Maximum atomic spin moment, formation energy and volume per atom of crystals that contain vanadium

This table lists the maximum atomic spin moment, formation energy and volume per atom of 8 crystals that contain vanadium. All values were calculated with PBE+U in VASP.

```
crystal              max. spin moment of an atom (μB)  formation energy (eV/atom)  volume per atom (Å³)
RbV2TlO6 (Pm)                                     0.0                       -2.15                  16.5
V2MnCrO8 (C2/m)                                   3.9                       -2.25                  12.5
Mg2VFe3O8 (C2/m)                                  4.3                       -2.27                  11.1
Na3VO4 (Pmn2_1)                                   0.0                       -2.30                  15.5
SrV2Sb2O9 (Aea2)                                  0.0                       -2.31                  14.9
Sr5V2Mn3O15 (P1)                                  3.0                       -2.64                  12.9
Ba4VRuO8 (P4/mmm)                                 1.0                       -2.71                  15.5
Sr5V3Mn2O15 (P-3m1)                               4.0                       -2.74                  12.6
```

The maximum atomic spin moment and the volume per atom mostly move in opposite directions: a larger maximum atomic spin moment usually comes with a smaller volume per atom. Compare Ba4VRuO8 with SrV2Sb2O9. Although Ba4VRuO8 has the larger maximum atomic spin moment (1.0 μB, against 0.0 μB), its volume per atom of 15.5 Å³ is larger than the 14.9 Å³ of SrV2Sb2O9. Of the crystals listed, RbV2TlO6 has the largest volume per atom (16.5 Å³) and Mg2VFe3O8 the smallest (11.1 Å³).